Using MACE 0.3.16 with MACE-MPA-0, we computed the longitudinal speed of sound, transverse speed of sound and Young's modulus of 16 crystals of space group Pmm2. The table summarizes the results.

| crystal | longitudinal speed of sound (km/s) | transverse speed of sound (km/s) | Young's modulus (GPa) |
|---|---|---|---|
| Si2Ge3Sn2C | 4.0 | 1.840 | 47 |
| AlSb3P4 | 3.9 | 2.029 | 51 |
| AlGaIn2Sb4 | 3.8 | 2.007 | 54 |
| InCuSeS | 4.1 | 2.011 | 55 |
| In2NiCuAg4 | 3.5 | 1.545 | 62 |
| Co3Cu3Sn2 | 4.6 | 2.250 | 126 |
| Zn2Cd2GeSnO8 | 5.6 | 2.759 | 127 |
| Zr2Pt2Si3Ge | 4.8 | 2.537 | 150 |
| Co5PdSi5Ge | 5.7 | 2.888 | 158 |
| SrCaSn2O6 | 6.4 | 3.558 | 178 |
| MnFeNi6 | 5.9 | 3.126 | 218 |
| ZrTaAl12WMo | 6.8 | 3.925 | 227 |
| Fe3Co2Ni7 | 6.2 | 3.354 | 250 |
| Ta3Co5Rh2Ru2 | 5.8 | 3.094 | 318 |
| Ta2WMoC4 | 6.5 | 3.338 | 390 |
| TaNb3N4 | 7.5 | 3.945 | 397 |

Crystals with a higher longitudinal speed of sound tend to have a higher transverse speed of sound as well. Si2Ge3Sn2C runs against this trend: its longitudinal speed of sound is higher than that of AlSb3P4 (4.0 km/s against 3.9 km/s), yet its transverse speed of sound, at 1.840 km/s, is lower than the 2.029 km/s of AlSb3P4. Mean transverse speed of sound: 1.854 km/s for the 3 crystals that contain indium, 2.973 km/s for the others.